For 9 crystals of four elements we calculated the effective hole mass and band gap with LDA in SIESTA 5.4.2. The values are set out in the following table. All structures were first relaxed at the HSE06 level. The mean atomic mass is not a calculated result: it follows directly from the chemical formula.

```
crystal     structure  mean atomic mass (u)  hole mass (mₑ)  band gap (eV)
AlGaCu2Se4        I-4                  67.5            0.24            0.6
Cu4SiGeS6          P1                  45.6            0.46            0.8
AlCdNO         Pmc2_1                  42.3            1.02            0.8
CuAg3Sb4S8         Pm                  70.7            1.63            0.9
NbAg3Te3Se       Ima2                 109.8            0.53            1.1
AlHgNO           Pmma                  64.4            1.23            2.2
Y2Cu3BiO6        C2/m                  56.1            1.83            2.4
Al2GaBiO6          R3                  42.9            1.67            2.5
ScHfTaO6       P4_2nm                  55.6            1.97            3.3
```

ScHfTaO6 shows the largest effective hole mass in the table, at 1.97 mₑ, whilst AlGaCu2Se4 shows the smallest, at 0.24 mₑ. On the whole, crystals with a larger band gap also have a larger effective hole mass.

This does not hold for every pair. NbAg3Te3Se has the larger band gap (1.1 eV against 0.8 eV for AlCdNO), yet its effective hole mass is smaller: 0.53 mₑ against 1.02 mₑ. Splitting the table, the 5 crystals that contain oxygen give a mean effective hole mass of 1.54 mₑ and the others 0.71 mₑ.